## Crystals that contain selenium: calculated band gaps

Calculations with PBE in GPAW supply the band gaps of the 11 crystals that contain selenium gathered in the following table. All structures had first been relaxed with LDA. Unlike the other columns, the mean atomic mass comes from the formula, not from the calculations.

| crystal | band gap (eV) | mean atomic mass (u) |
|---|---|---|
| Cs4WSeO6 (P3) | 2.351 | 74.2 |
| Cs2Cd2Sb2SeS5 (Cm) | 1.183 | 81.1 |
| In2Se3 (P6_1) | 1.079 | 93.3 |
| Zn4TeSe3 (Cm) | 1.040 | 78.3 |
| MgPbTeSe (P3m1) | 0.911 | 109.5 |
| Zn4CdTe3Se2 (Cm) | 0.285 | 91.5 |
| Cd2Hg2SeS3 (Pmm2) | 0.176 | 100.1 |
| CdHgSeS (R3m) | 0.000 | 106.0 |
| GeSb2Te2Se2 (Imm2) | 0.000 | 104.2 |
| InCuSeS (I2_12_12_1) | 0.000 | 72.3 |
| WTeSe3O3 (Cmm2) | 0.000 | 74.5 |

Here the band gap and the mean atomic mass appear to vary independently of each other.

Band gaps calculated with PBE are usually smaller than measured ones.